### Calculated electron affinity and minimum direct gap for films with (11-20) faces

Calculated values only: electron affinity and minimum direct gap of 9 films with (11-20) faces, obtained with VASP 6.6.1 at the HSEsol level. Before these calculations, all structures had been relaxed using LDA.

```
crystal	crystal structure	film	electron affinity (eV)	minimum direct gap (eV)
AlIn2Sb3(11-20)	P3m1	6.7 Å	4.6	0.94
BP(11-20)	wurtzite	4.7 Å	5.4	1.47
TlBiTeSe(11-20)	R3m	4.3 Å	3.4	1.76
CdHgSeS(11-20)	R3m	8.4 Å	4.3	1.89
Al2InSb3(11-20)	P3m1	4.4 Å	3.6	2.05
Hg2TeSe(11-20)	P3m1	4.4 Å	3.5	2.27
ScAlN2(11-20)	R3m	9.7 Å	1.8	3.15
MgSnSeS(11-20)	R3m	3.9 Å	2.7	3.22
NaYF4(11-20)	R-3m	5.7 Å	1.3	7.98
```

In general, the electron affinity falls as the minimum direct gap rises, with a few departures. Al2InSb3(11-20) and TlBiTeSe(11-20) go against this: Al2InSb3(11-20) has the larger minimum direct gap (2.05 eV against 1.76 eV), yet its electron affinity is larger, 3.6 eV against 3.4 eV.